All band gap, electron affinity and ionisation energy values in the following table come from HSE06@PBE calculations in GPAW. The table covers 9 sheets that contain chlorine. All calculations start from structures relaxed with another method, rev-vdW-DF2.

```
crystal                   form  band gap (eV)  electron affinity (eV)  ionisation energy (eV)
CaCl2             single layer            7.6                   1.663                    9.22
MgCl2                 3 layers            7.1                   1.952                    9.05
WCl2O2            single layer            3.3                   5.673                    9.00
ZnCl2                 2 layers            5.8                   3.013                    8.85
PbCl2     parallel, Cl over Cl            4.0                   4.045                    8.06
CdSnCl4               2 layers            3.8                   3.504                    7.35
Ag2ReCl6              2 layers            2.5                   4.743                    7.21
MoCl3             single layer            1.7                   4.260                    5.91
GeSnPCl               2 layers            1.4                   4.377                    5.80
```

- Crystals with a higher ionisation energy mostly have a larger band gap as well.
- Among the exceptions I count WCl2O2 and PbCl2. Here the crystal with the higher ionisation energy, WCl2O2 (9.00 eV against 8.06 eV), has the smaller band gap (3.3 eV against 4.0 eV).
- No crystal in the table has a band gap above that of CaCl2 (7.6 eV) or below that of GeSnPCl (1.4 eV).